**Computed band gap, volume per atom and minimum optical phonon frequency for crystals of two elements**

This table covers 10 crystals of two elements. For each crystal it gives the band gap, volume per atom and minimum optical phonon frequency. The values come from calculations with MS2 in GPAW.

| crystal | band gap (eV) | volume per atom (Å³) | min. optical phonon at Γ (cm⁻¹) |
|---|---|---|---|
| SiC (wurtzite) | 2.6 | 10.382 | 260.73 |
| Li3Au (Fm-3m) | 0.0 | 15.209 | 180.62 |
| Li3Hg (Fm-3m) | 0.0 | 17.042 | 175.26 |
| Li3P (P6_3/mmc) | 1.0 | 14.438 | 129.67 |
| SiGe (Pmna) | 0.7 | 21.363 | 77.59 |
| GaP (wurtzite) | 1.8 | 20.721 | 76.12 |
| AlAs (wurtzite) | 2.1 | 22.976 | 73.68 |
| RbH (P6_3/mmc) | 3.6 | 32.675 | 55.34 |
| GaAs (wurtzite) | 0.8 | 22.969 | 54.75 |
| RbCl (P6_3/mmc) | 5.1 | 44.779 | 42.24 |

- SiC has the highest minimum optical phonon frequency, with 260.73 cm⁻¹. RbCl has the lowest, with 42.24 cm⁻¹.
- Crystals with a higher minimum optical phonon frequency mostly have a smaller volume per atom.
- Compare Li3Au with Li3P. Li3Au has a minimum optical phonon frequency of 180.62 cm⁻¹, Li3P one of 129.67 cm⁻¹. Still, Li3Au has a larger volume per atom, with 15.209 Å³ against 14.438 Å³.
- Group the crystals by whether they contain lithium. There are 3 that do, with a mean minimum optical phonon frequency of 161.85 cm⁻¹. The others have a mean minimum optical phonon frequency of 91.49 cm⁻¹.